## Minimum direct gap and effective hole mass of crystals that contain hafnium

We calculated the minimum direct gap and effective hole mass of 8 crystals that contain hafnium with HSE06, using VASP 6.6.1. The results are collected in the table. We did not relax the structures again. They had been relaxed earlier with r2SCAN.

```
crystal        structure  minimum direct gap (eV)  hole mass (mₑ)
HfNiGe      half-Heusler                     1.70            0.43
Hf2AlPt2Sb         I-42d                     1.36            0.51
BaHfAs2O8          P-3m1                     5.88            1.87
Hf2InPt2Sb         I-42d                     1.20            0.41
Ca3HfTiO7           I4mm                     3.66            1.31
ZrHf2GeO8           C2/m                     4.06            1.94
HfSi2GeO8             Pm                     3.71            1.56
ZrHf2TiO8           C2/m                     4.13            2.04
```

On the whole, the effective hole mass tended to be larger where the minimum direct gap was larger. The trend did not hold for HfNiGe and Hf2AlPt2Sb: HfNiGe had the larger minimum direct gap (1.70 eV, against 1.36 eV for Hf2AlPt2Sb), but its effective hole mass, 0.43 mₑ, was smaller than that of Hf2AlPt2Sb, 0.51 mₑ. Taking only the 5 crystals that contain oxygen gave a mean effective hole mass of 1.74 mₑ. The other crystals averaged 0.45 mₑ.